Let's look at 7 films that contain chromium. We use Quantum ESPRESSO with PBEsol to calculate their work function, maximum atomic spin moment, surface energy and mean nearest-neighbour distance, and the table sums them up.

| crystal | crystal structure | film | work function (eV) | max. spin moment of an atom (μB) | surface energy (J/m²) | mean nearest-neighbour distance (Å) |
|---|---|---|---|---|---|---|
| CrFe2(001) | Fmmm | 11.8 Å | 4.877 | 2.1 | 3.0 | 2.393 |
| ZnCrFeCo(110) | F-43m | 4.1 Å | 4.628 | 2.6 | 2.0 | 2.352 |
| Cr3S4(001) | C2/m | 15.5 Å | 5.026 | 2.6 | 1.5 | 2.290 |
| Zr2Ti2CrN5(010) | Immm | 6.5 Å | 3.088 | 2.5 | 1.4 | 2.110 |
| BaCr2As2(101) | I4/mmm | 3.8 Å | 3.960 | 3.2 | 1.1 | 2.580 |
| Cr2SbTe(11-20) | P-6m2 | 8.0 Å | 4.457 | 3.2 | 0.9 | 2.666 |
| NaCrSe2(11-20) | R-3m | 7.4 Å | 4.095 | 2.8 | 0.7 | 2.547 |

CrFe2(001) has the highest surface energy in the table, 3.0 J/m², and NaCrSe2(11-20) has the lowest, 0.7 J/m². The table shows a clear tendency. Crystals whose maximum atomic spin moment is larger mostly have a surface energy that is lower. ZnCrFeCo(110) breaks this: its maximum atomic spin moment is 2.6 μB against 2.5 μB for Zr2Ti2CrN5(010), so it has the larger maximum atomic spin moment, yet its surface energy of 2.0 J/m² is higher than the 1.4 J/m² of Zr2Ti2CrN5(010).